This memo covers 8 crystals that contain potassium. For each one the table gives effective electron mass and volume per atom, as calculated with PBE in GPAW 26.7.0.

```
crystal          electron mass (mₑ)  volume per atom (Å³)
K4ZnAsP (R3m)                  0.25                  36.1
K3PS4 (I-42m)                  0.51                  34.4
KMgP (P4/nmm)                  0.20                  25.3
K2Al2SO3 (R-3m)                0.41                  20.3
KTlF4 (I4/mcm)                 0.72                  16.6
KGaF4 (I4/mcm)                 0.74                  15.9
KInF4 (I4/mcm)                 0.59                  15.2
KH3F4 (R-3c)                   0.62                  13.0
```

Of all the crystals listed, K4ZnAsP has the largest volume per atom (36.1 Å³) and KH3F4 the smallest (13.0 Å³). In most cases a larger effective electron mass goes along with a smaller volume per atom. KTlF4 goes against this: its effective electron mass is larger than that of KInF4 (0.72 mₑ against 0.59 mₑ), yet its volume per atom is larger (16.6 Å³ against 15.2 Å³).